For 13 crystals that contain cadmium, we calculated the net spin moments per atom with optB88-vdW, using SIESTA, and collect the results here. All crystal structures used here come from an earlier relaxation with PBE. Mean atomic mass is set by the formula alone and is not a calculated quantity.

```
crystal            net moment per atom (μB)  mean atomic mass (u)
Mg2CdCo3O6 (P3m1)                      0.75                 36.15
V3Cd8Pd (P4/mmm)                       0.74                 96.54
Cd3CoSe4 (Amm2)                        0.38                 89.01
Cd3CoS4 (Amm2)                         0.38                 65.55
Cd3CoSeS3 (Amm2)                       0.38                 71.41
Cd3CoSe2S2 (Amm2)                      0.38                 77.28
Cd3CoSe3S (Amm2)                       0.38                 83.14
CdNi3Ge4O8 (Pm)                        0.37                 44.19
AlCdCoRu (P4mm)                        0.27                 74.85
Mg2CdCu3O6 (P3m1)                      0.10                 37.30
MnAl9CdMo (P-6m2)                      0.09                 42.18
CdCoC2S6 (R-3)                         0.09                 38.77
CdFe (P6/mmm)                          0.00                 84.13
```

In this set, the net spin moment per atom is largest for Mg2CdCo3O6 (0.75 μB) and smallest for CdFe (0.00 μB). In this table, mean atomic mass and net spin moment per atom show no clear relation. Compare Cd3CoSe3S and CdFe. Their mean atomic masses are close, 83.14 u and 84.13 u, yet their net spin moments per atom are 0.38 μB and 0.00 μB.